14 crystals of space group P-4m2 listed. Their volume per atom and band gap were calculated with r2SCAN+rVV10, run in VASP. Mean atomic mass here is a formula value, not an output of the runs.

| crystal | mean atomic mass (u) | volume per atom (Å³) | band gap (eV) |
|---|---|---|---|
| MgCdTe2 | 97.98 | 34.03 | 2.00 |
| CdHgBr4 | 105.44 | 32.69 | 2.08 |
| InAlSb2 | 96.33 | 31.89 | 0.99 |
| GeSn3 | 107.19 | 31.68 | 0.00 |
| CdCl2 | 61.10 | 27.48 | 3.34 |
| Cd2SeS | 83.96 | 26.84 | 1.19 |
| AlInP2 | 50.94 | 22.74 | 1.85 |
| SiGe3 | 61.49 | 21.99 | 0.56 |
| In2PN | 68.66 | 20.07 | 0.00 |
| FeCoSe2 | 68.18 | 17.84 | 0.00 |
| InBP2 | 46.89 | 17.69 | 0.42 |
| AlBP2 | 24.93 | 15.76 | 0.89 |
| GaBP2 | 35.62 | 15.55 | 0.65 |
| ZrHf3O8 | 62.89 | 10.92 | 4.95 |

Checked band gap against volume per atom. No clear relation in this set. Band gap along one group of the periodic table: AlBP2 0.89 eV, GaBP2 0.65 eV, InBP2 0.42 eV. Steady fall.